This table contains 15 crystals that contain cadmium together with their mean nearest-neighbour distance and effective hole mass. None of the values were taken from elsewhere, since I calculated all of them with PBEsol in VASP 6.6.1.

| crystal | structure | mean nearest-neighbour distance (Å) | hole mass (mₑ) |
|---|---|---|---|
| Al2CdS4 | spinel | 2.433 | 0.653 |
| Na2CdSnSe4 | I-42m | 2.733 | 0.631 |
| Cd4Pb4SeS7 | Cm | 2.617 | 0.540 |
| Cd3PbTe2Se2 | Cm | 2.715 | 0.513 |
| Na2Cd3S4 | P-43m | 2.589 | 0.446 |
| Cd3SnTeSe3 | P3m1 | 2.705 | 0.419 |
| CdZnS2 | R3m | 2.371 | 0.335 |
| CdSb2 | Pna2_1 | 2.796 | 0.327 |
| ZnCd5SeS5 | P2 | 2.455 | 0.294 |
| Mg2ZnCdTe4 | Pm | 2.712 | 0.240 |
| MgZn2Cd3Te6 | P31m | 2.705 | 0.234 |
| Zn2Cd2TeSeS2 | Fmm2 | 2.453 | 0.214 |
| Zn2Cd2Se3S | Fmm2 | 2.433 | 0.202 |
| Cd4Se3S | Cm | 2.584 | 0.191 |
| ZnCd7Se8 | P3m1 | 2.599 | 0.168 |

Comparing the mean nearest-neighbour distance with the effective hole mass, I did not see a consistent pattern in these crystals. At the top of the range for mean nearest-neighbour distance is CdSb2 with 2.796 Å, and at the bottom is CdZnS2 with 2.371 Å. The mean nearest-neighbour distance is almost equal for Na2Cd3S4 (2.589 Å) and Cd4Se3S (2.584 Å). Their effective hole mass, however, differs clearly: 0.446 mₑ for Na2Cd3S4 and 0.191 mₑ for Cd4Se3S.